## Calculated density of states near the Fermi level and maximum atomic spin moment of point defects in crystals that contain oxygen

The following table summarises calculated density of states near the Fermi level and maximum atomic spin moment for 13 point defects in crystals that contain oxygen, obtained with r2SCAN in the unnamed plane-wave code. The crystal structures used here had been relaxed beforehand with PBEsol.

| crystal | crystal structure | defect | DOS within 0.4 eV of the Fermi level (states/eV per atom) | max. spin moment of an atom (μB) |
|---|---|---|---|---|
| V2O3 | R-3c | O vacancy, cell of 39 atoms | 0.53 | 1.49 |
| V2CoO4 | spinel | Li interstitial, cell of 29 atoms | 0.50 | 2.37 |
| VO2 | P4_2/mnm | Li interstitial, cell of 25 atoms | 0.40 | 1.00 |
| NbVIr2O8 | Pmmm | F-doped, cell of 24 atoms | 0.37 | 0.87 |
| Ba2Mn3As2O2 | I-4m2 | Te-doped, cell of 36 atoms | 0.28 | 3.71 |
| TiV3O8 | P2/m | 16.7% Sc | 0.27 | 0.92 |
| Sr2RuSnO6 | I4/m | V-doped, cell of 40 atoms | 0.21 | 1.14 |
| KLaMoO4 | P4/nmm | Bi-doped, cell of 28 atoms | 0.21 | 0.62 |
| HfTi2WO8 | Pmm2 | V-doped, cell of 24 atoms | 0.20 | 1.23 |
| Sr2HfRuO6 | I4/m | K-doped, cell of 30 atoms | 0.18 | 1.27 |
| NbVO4 | Imm2 | 25% N | 0.13 | 0.70 |
| KLaTaFeO6 | P4mm | 8.33% N | 0.11 | 3.45 |
| Mg6ZnCrO8 | P4/mmm | O vacancy (next to 2 Cr and 4 Mg), cell of 31 atoms | 0.05 | 3.11 |

At 3.71 μB, the maximum atomic spin moment of Te-doped Ba2Mn3As2O2 is largest among these crystals, and at 0.62 μB, that of Bi-doped KLaMoO4 is smallest. No clear relation between the density of states near the Fermi level and the maximum atomic spin moment is apparent in this table.